# Crystals of four elements and their calculated degree of spin polarisation near the Fermi level and net spin moment per atom

The following table reports calculated values of the degree of spin polarisation near the Fermi level and net spin moment per atom for 10 crystals of four elements, obtained at the PBEsol level in Quantum ESPRESSO. Mean atomic masses are included for reference and follow from the formulas rather than from any calculation.

```
crystal     structure  mean atomic mass (u)  degree of spin polarisation (%)  net moment per atom (μB)
Fe2CoNi4Pt       Pmm2                  75.1                             52.2                     1.308
VTlAgF6         F-43m                  53.0                            100.0                     0.111
TaRuPb2O6        Pmm2                  79.2                             45.3                     0.097
ZnCo3Ni3Pd       P4mm                  65.6                             73.1                     0.911
Sr2ZrRuO6        C2/m                  46.4                             94.9                     0.200
ScGaCuO4          R3m                  34.6                             69.8                     0.126
Ta2VRu3Si3       Amm2                  88.9                              2.1                     0.037
SrFePdGe2       I-4m2                  79.0                             25.7                     0.398
KMnCu3S4        P-43m                  45.9                            100.0                     0.333
Al3CoPtRu        P4mm                  72.7                              5.4                     0.037
```

The data suggest that the mean atomic mass is generally lower in crystals whose degree of spin polarisation near the Fermi level is higher. A counterexample is provided by VTlAgF6, whose degree of spin polarisation near the Fermi level is higher than that of ScGaCuO4 (100.0 % against 69.8 %) while its mean atomic mass is higher (53.0 u against 34.6 u). For the 4 crystals that contain ruthenium, the mean degree of spin polarisation near the Fermi level comes to 36.9 %, and for the remaining crystals to 70.1 %.